### Table of electron affinity, band gap and ionisation energy for films with (11-20) faces

For each of 10 films with (11-20) faces, the table shows the electron affinity, band gap and ionisation energy. These figures were computed with PBE, using GPAW 26.7.0. Relaxation of the structures was done earlier, using PBEsol.

```
crystal          crystal structure   film  electron affinity (eV)  band gap (eV)  ionisation energy (eV)
AlN(11-20)                wurtzite  9.3 Å                   2.799            3.0                    5.84
ZnSiP2(11-20)                  R3m  3.8 Å                   4.209            1.5                    5.75
Al2PN(11-20)                   R3m  6.9 Å                   3.877            1.4                    5.25
CdHgTeSe(11-20)               P3m1  6.7 Å                   4.068            1.4                    5.43
ScTlSe2(11-20)                R-3m  7.8 Å                   3.422            1.3                    4.73
B2PN(11-20)                   P3m1  7.2 Å                   3.909            1.0                    4.90
AlInSbAs(11-20)                R3m  8.6 Å                   4.001            0.9                    4.90
LiScTe2(11-20)                 R3m  9.2 Å                   3.830            0.8                    4.66
SrAlGeH(11-20)                P3m1  8.5 Å                   3.407            0.5                    3.95
LiCrPBr(11-20)                P3m1  7.0 Å                   4.359            0.2                    4.60
```

AlN(11-20) has the largest band gap in the table, 3.0 eV. The smallest band gap belongs to LiCrPBr(11-20), at 0.2 eV. Crystals with a larger band gap tend to have a higher ionisation energy as well. Not every crystal fits. ScTlSe2(11-20) has the larger band gap (1.3 eV, against 0.9 eV for AlInSbAs(11-20)) but the lower ionisation energy (4.73 eV, against 4.90 eV). Crystals that contain nitrogen, 3 in all, average 1.8 eV in band gap, against 0.9 eV for the rest.